### Crystals that contain hafnium: calculated minimum direct gaps

We calculated the minimum direct gaps of 10 crystals that contain hafnium with MS2 in VASP 6.6.1. The results are collected in the table below. The crystal structures were relaxed beforehand with a different method, PBEsol. The mean atomic mass in the table is not a result of the calculations. It follows directly from the chemical formula.

| crystal | structure | mean atomic mass (u) | minimum direct gap (eV) |
|---|---|---|---|
| BaHf2PbO6 | Pmm2 | 80 | 3.85 |
| ZrHfPb2O6 | Amm2 | 78 | 2.92 |
| BaSrHf2O6 | Fm-3m | 68 | 3.87 |
| Hf3SnO8 | P-43m | 65 | 4.36 |
| KLaHf2O6 | P4/mmm | 63 | 3.90 |
| ZrHf3O8 | P-42m | 63 | 4.77 |
| HfTiO4 | P4/mmm | 48 | 1.90 |
| HfTiO4 | P2_1 | 48 | 2.90 |
| Zr3HfO8 | Pmmm | 48 | 3.75 |
| Mg2HfTiO6 | R3 | 37 | 4.24 |

The minimum direct gap does not follow the mean atomic mass in any clear way for these crystals.